**Crystals that contain titanium: maximum zone-centre phonon frequency without LO shift and formation energy**

The maximum zone-centre phonon frequency without LO shift and formation energy tabulated here were calculated for 15 crystals that contain titanium. The calculations used PET-OMAD-S and were run in UPET 0.3.1.

```
crystal      structure  max. phonon at Γ, no LO shift (cm⁻¹)  formation energy (eV/atom)
Ti2VC3           P-3m1                                686.68                      −0.822
Ti2VCN2           I4mm                                680.09                      −1.403
Ti2HgN2           P4mm                                657.11                      −0.968
TiTaNb2C4        I-4m2                                649.95                      −0.759
TiVMoN3           P3m1                                633.66                      −1.153
Ti3Nb2N5          R-3m                                625.91                      −1.652
Zr2TiN3           P2/m                                603.84                      −1.918
HfTiNbN3          P3m1                                568.36                      −1.686
TiVSi4            F222                                458.04                      −0.615
Ti2TaMoSi4        Pmm2                                441.04                      −0.464
Hf3TiAlSi3          Pm                                432.60                      −0.756
HfTi2VSi4         Pmmm                                390.90                      −0.500
Ti3Al6CuPt2       Imm2                                348.96                      −0.600
ScTiGa2           Pmm2                                279.45                      −0.318
TiTaGe2           Pmmm                                246.07                      −0.287
```

Of the crystals listed, TiTaGe2 has the highest formation energy, at −0.287 eV/atom, and Zr2TiN3 the lowest formation energy, at −1.918 eV/atom. There is a general tendency for the formation energy to be lower where the maximum zone-centre phonon frequency without LO shift is higher, although the pattern is not strict. Ti2VC3 and Zr2TiN3 illustrate an exception: the maximum zone-centre phonon frequency without LO shift of Ti2VC3 (686.68 cm⁻¹) is higher than that of Zr2TiN3 (603.84 cm⁻¹), but the formation energy of Ti2VC3 (−0.822 eV/atom) is higher than that of Zr2TiN3 (−1.918 eV/atom). If the table is divided according to whether the crystals contain nitrogen, the 6 that do have a mean formation energy of −1.463 eV/atom and the rest −0.569 eV/atom.